Using CP2K 2026.2 with PBEsol, we obtained the density, volume per atom and formation energy of 14 crystals of space group Pmma, listed below. Mean atomic masses are taken from the chemical formulas rather than from the calculations.

```
crystal    density (g/cm³)  volume per atom (Å³)  formation energy (eV/atom)  mean atomic mass (u)
SrCaGe2O6              5.5                11.136                      −2.233                    37
WMoO6                  5.6                13.898                      −2.072                    47
BaSrZr2O6              5.8                14.482                      −3.378                    50
IrMo                  16.4                14.601                      −0.327                   144
PtMo                  16.2                14.904                      −0.385                   146
BaCuO2                 6.0                16.044                      −1.623                    58
PdGe                   8.4                17.754                      −0.136                    90
CuAu3Sn4              10.5                22.377                      −0.113                   141
SnSiO4                 2.6                22.662                      −1.804                    35
HfSiO4                 3.3                22.695                      −3.016                    45
SrCd4Ir                8.7                23.228                      −0.118                   122
SrGaSi                 4.4                23.285                      −0.452                    62
AgAu3Sn4              10.4                23.368                      −0.122                   147
GeSn                   5.3                30.176                       0.068                    96
```

- As a general tendency, the density is higher in crystals whose mean atomic mass is higher.
- For SrGaSi and WMoO6 the pattern is reversed: SrGaSi leads in mean atomic mass (62 u against 47 u), yet its density is lower (4.4 g/cm³ against 5.6 g/cm³).
- Although its atoms are heavier, SrGaSi is the less dense of the two because they take up more room, with a volume per atom of 23.285 Å³ against 13.898 Å³ for WMoO6.
- In this set, the density spans 2.6 g/cm³ (SnSiO4) to 16.4 g/cm³ (IrMo).
- For the 3 crystals that contain molybdenum, the density averages 12.7 g/cm³. The other crystals average 6.4 g/cm³.